### Table of mean nearest-neighbour distance, electron affinity and minimum direct gap for films that contain indium

All values in the table were calculated with r2SCAN in VASP and give the mean nearest-neighbour distance, electron affinity and minimum direct gap of 13 films that contain indium.

```
crystal             crystal structure    film  mean nearest-neighbour distance (Å)  electron affinity (eV)  minimum direct gap (eV)
InCl(001)                        Cmcm  11.2 Å                                 2.80                    3.22                     2.13
GaInTeS2(010)                    Imm2  15.0 Å                                 2.41                    3.37                     2.17
GaInAsN(11-20)                   P3m1   3.8 Å                                 2.03                    3.45                     2.17
GaInAs2(100)                   Pmn2_1   4.1 Å                                 2.45                    3.57                     2.07
Al2GaInSb2P2(010)                  Cm   4.1 Å                                 2.40                    3.62                     1.95
GaIn2Sb3(100)                    Imm2   9.0 Å                                 2.72                    3.86                     1.01
AlInP2(110)                     I-42d   8.0 Å                                 2.38                    3.95                     2.07
In2O3(0001)                      R-3c   4.9 Å                                 2.03                    4.05                     1.63
Al3In2P5(11-20)                   R3m   8.0 Å                                 2.39                    4.05                     1.90
Al3InBAs5(11-20)                  R3m   7.9 Å                                 2.34                    4.09                     1.40
InCuSeS(010)                       Cc  11.9 Å                                 2.35                    4.35                     0.78
In2AsP(11-20)                     R3m   6.3 Å                                 2.56                    4.45                     1.13
Al2In3As3P2(11-20)                R3m   6.2 Å                                 2.45                    4.62                     0.96
```

A larger electron affinity mostly goes with a smaller minimum direct gap. In2O3(0001) runs against this tendency: its electron affinity is larger than that of GaIn2Sb3(100) (4.05 eV vs. 3.86 eV), but its minimum direct gap is larger (1.63 eV vs. 1.01 eV).